### Computed band gap on the k-point mesh and lattice parameter a for a set of crystals of space group P4_122 that contain fluorine

Listed below are 6 crystals of space group P4_122 that contain fluorine with their band gap on the k-point mesh and lattice parameter a, as obtained from PBE+U calculations in VASP. Zero stands for any gap under 0.1 eV. The mean atomic mass listed in the table follows from the formula of each crystal rather than from the computed results.

\begin{tabular}{lrrr}
\hline
crystal & gap on the k-point mesh (eV) & mean atomic mass (u) & a (Å) \\
\hline
NaLiNiF4 & 5.5 & 23.5 & 6.254 \\
MnTl2F4 & 3.0 & 77.1 & 7.715 \\
LiNiAgF4 & 2.1 & 35.6 & 6.412 \\
LiMnAgF4 & 2.0 & 35.1 & 6.539 \\
CoCu2F4 & 0.6 & 37.4 & 6.781 \\
MnCu2F4 & 0.5 & 36.9 & 6.916 \\
\hline
\end{tabular}

Of all entries, MnTl2F4 has the largest lattice parameter a, at 7.715 Å, and NaLiNiF4 the smallest, at 6.254 Å. A tendency is seen for the lattice parameter a to be larger where the mean atomic mass is higher. Against this tendency, the lattice parameter a of LiNiAgF4 (6.412 Å) is smaller than that of LiMnAgF4 (6.539 Å), even though the mean atomic mass of LiNiAgF4 (35.6 u) is higher than that of LiMnAgF4 (35.1 u). The average lattice parameter a differs between the 3 crystals that contain lithium (6.402 Å) and the rest of the table (7.137 Å).